Calculations with PBE+D3(BJ) in GPAW yield the volume per atom and density for 14 crystals of space group P-3m1. These values make up the table. The formula alone fixes the mean atomic mass listed in the table.

| crystal | volume per atom (Å³) | mean atomic mass (u) | density (g/cm³) |
|---|---|---|---|
| ZrHf2NbTe8 | 27.27 | 130.16 | 7.92 |
| BaMg2Bi2 | 33.29 | 120.78 | 6.02 |
| ReMoSe4 | 19.40 | 99.67 | 8.53 |
| ZrHf2NbSe8 | 23.27 | 97.74 | 6.97 |
| Hf5Se4S6 | 22.61 | 93.38 | 6.86 |
| MoTeS | 20.46 | 85.20 | 6.92 |
| Pt3SnS8 | 18.59 | 80.04 | 7.15 |
| PtMoS4 | 17.51 | 69.88 | 6.63 |
| TaSn2S6 | 21.10 | 67.86 | 5.34 |
| TaMoS4 | 18.05 | 67.52 | 6.21 |
| ZrHf2NbS8 | 20.78 | 66.47 | 5.31 |
| TiSn2Se2S4 | 22.08 | 63.50 | 4.78 |
| ZrRe2O8 | 16.56 | 53.79 | 5.39 |
| VMoS4 | 16.90 | 45.86 | 4.51 |

At 33.29 Å³, the volume per atom of BaMg2Bi2 is the largest in the table. At the other end stands ZrRe2O8, with 16.56 Å³. The volume per atom broadly follows the mean atomic mass. One exception is Pt3SnS8. Its mean atomic mass of 80.04 u exceeds the 63.50 u of TiSn2Se2S4, but its volume per atom (18.59 Å³) is smaller than that of TiSn2Se2S4 (22.08 Å³).